## Calculated maximum atomic spin moment and surface energy for films with (110) faces

Here I have collected maximum atomic spin moment and surface energy for 9 films with (110) faces. All values were calculated with PBE, using VASP.

```
crystal,crystal structure,film,max. spin moment of an atom (μB),surface energy (J/m²)
GdO(110),zinc blende,7.6 Å,6.77,0.4
CoGe(110),CsCl type,10.4 Å,0.70,0.6
GdVO4(110),I4_1/amd,7.7 Å,6.78,0.7
TiCrN2(110),P4/mmm,8.4 Å,2.69,1.1
MnNi2(110),I4/mmm,7.5 Å,3.88,1.9
NbMn2Al(110),Heusler,6.4 Å,2.58,2.2
Co(110),fcc,20.0 Å,1.84,2.4
Fe4Co(110),I4/m,13.5 Å,2.95,2.5
Fe3CoB2(110),Fmm2,5.4 Å,2.72,2.6
```

The largest maximum atomic spin moment in the table belongs to GdVO4(110) (6.78 μB), the smallest to CoGe(110) (0.70 μB). Sorting by surface energy does not bring the maximum atomic spin moments into any recognisable order. The mean maximum atomic spin moment is 2.05 μB for the 4 crystals that contain cobalt and 4.54 μB for the rest.